This table lists 10 crystals that contain oxygen with their density and mean nearest-neighbour distance. All values were calculated with PET-OMat-S in UPET 0.3.1.

| crystal | density (g/cm³) | mean nearest-neighbour distance (Å) |
|---|---|---|
| LuPO4 (P6_222) | 5.440 | 1.663 |
| LiNiPO4 (Pnma) | 3.764 | 1.705 |
| Al2O3 (C2/m) | 3.509 | 1.803 |
| KHgCO3F (P-6m2) | 4.863 | 1.814 |
| TiZnO3 (R3c) | 5.029 | 1.905 |
| BaMoO4 (I4_1/a) | 4.723 | 1.951 |
| VAl2BiO6 (R3) | 6.407 | 1.955 |
| In2NiO4 (I4/mmm) | 7.028 | 1.982 |
| ZrHf2NbO8 (P-4m2) | 8.233 | 2.069 |
| Sr2TaAlO6 (P4/mmm) | 6.437 | 2.101 |

At the top end of the density range stands ZrHf2NbO8 with 8.233 g/cm³. The bottom end is Al2O3 with 3.509 g/cm³. On the whole, density follows mean nearest-neighbour distance: where the mean nearest-neighbour distance is larger, the density tends to be higher. For BaMoO4 and LuPO4 the tendency is reversed: mean nearest-neighbour distance 1.951 Å against 1.663 Å, density 4.723 g/cm³ against 5.440 g/cm³, so BaMoO4 has the larger mean nearest-neighbour distance but the lower density. These results say nothing about whether each crystal can be made. A number of them exist only on paper.